Calculations with r2SCAN in GPAW give the effective hole mass and effective electron mass of the 9 crystals of space group Cm listed here.

```json
[
  {"crystal": "GeSnC2", "hole mass (mₑ)": 0.4, "electron mass (mₑ)": 0.2},
  {"crystal": "Pb7Te3Se3S", "hole mass (mₑ)": 0.2, "electron mass (mₑ)": 0.2},
  {"crystal": "Zr2Hf2SeS7", "hole mass (mₑ)": 0.5, "electron mass (mₑ)": 0.3},
  {"crystal": "AlIn3N4", "hole mass (mₑ)": 0.3, "electron mass (mₑ)": 0.1},
  {"crystal": "Zn3HgTeSe3", "hole mass (mₑ)": 0.3, "electron mass (mₑ)": 0.1},
  {"crystal": "AlGa3In2As6", "hole mass (mₑ)": 0.1, "electron mass (mₑ)": 0.1},
  {"crystal": "MgZnAl4O8", "hole mass (mₑ)": 3.4, "electron mass (mₑ)": 0.4},
  {"crystal": "Sc3AlIn3N7", "hole mass (mₑ)": 0.7, "electron mass (mₑ)": 0.5},
  {"crystal": "Cd3Te2S", "hole mass (mₑ)": 0.2, "electron mass (mₑ)": 0.1}
]
```

The effective hole mass ranges from 0.1 mₑ for AlGa3In2As6 to 3.4 mₑ for MgZnAl4O8. There is a tendency for a larger effective hole mass to go with a larger effective electron mass. One counterexample is AlIn3N4, whose effective hole mass of 0.3 mₑ is larger than that of Pb7Te3Se3S (0.2 mₑ), although its effective electron mass, 0.1 mₑ, is smaller than the 0.2 mₑ of Pb7Te3Se3S.